**Results for point defects in crystals that contain indium: distance to the site's neighbours, maximum atomic spin moment and change in volume per atom**

Below are 17 point defects in crystals that contain indium with their distance to the site's neighbours, maximum atomic spin moment and change in volume per atom. All values were calculated with PBEsol in the unnamed code.

| crystal | crystal structure | defect | mean distance to neighbours (Å) | max. spin moment of an atom (μB) | change in volume (%) |
|---|---|---|---|---|---|
| InBiO3 | R3c | Ti-doped, cell of 40 atoms | 2.09 | 0.5 | -2.666 |
| GaInO3 | R3 | 25% Zn | 1.97 | 0.1 | -2.128 |
| In2O3 | R-3c | Fe-doped, cell of 40 atoms | 2.08 | 3.9 | -1.301 |
| InAgS2 | P3m1 | Ti-doped, cell of 36 atoms | 2.33 | 0.2 | -1.227 |
| In2S3 | R-3c | Ti-doped, cell of 40 atoms | 2.48 | 0.6 | -0.900 |
| In | I4/mmm | 3.12% Gd | 3.30 | 7.1 | -0.344 |
| InGaZnO4 | R3m | Ag-doped, cell of 28 atoms | 2.20 | 0.7 | -0.219 |
| InAgSe2 | P4/nmm | Mn-doped, cell of 32 atoms | 2.64 | 3.8 | -0.026 |
| CrIn2TeO8 | Cmmm | N-doped, cell of 24 atoms | 1.62 | 1.7 | 0.342 |
| AlIn3N4 | P-43m | Fe-doped, cell of 32 atoms | 1.96 | 3.3 | 0.602 |
| CuInS2 | I-42d | Ru-doped, cell of 40 atoms | 2.31 | 1.4 | 0.672 |
| YScInN3 | I4mm | C-doped, cell of 30 atoms | 2.35 | 0.3 | 0.860 |
| Mg2InSbN4 | Pmn2_1 | Au-doped, cell of 32 atoms | 2.27 | 0.2 | 1.218 |
| InNi3 | Cu3Au type | Au-doped, cell of 32 atoms | 2.69 | 0.3 | 1.830 |
| In2Si2O7 | C2/m | Pb-doped, cell of 33 atoms | 2.35 | 0.2 | 1.903 |
| ScGaIn2O6 | R3 | Cd-doped, cell of 40 atoms | 2.22 | 0.1 | 2.410 |
| ScInSi2O7 | C2 | Sb-doped, cell of 33 atoms | 2.02 | 0.2 | 3.510 |

The distance to the site's neighbours and the change in volume per atom seem to vary quite independently of each other in these crystals. Averaged over the 8 crystals that contain oxygen, the distance to the site's neighbours is 2.07 Å. For the others it is 2.48 Å. With a distance to the site's neighbours of 2.33 Å, Ti-doped InAgS2 is very close to Pb-doped In2Si2O7 at 2.35 Å. Their change in volume per atom is another matter, at -1.227 % and 1.903 % respectively.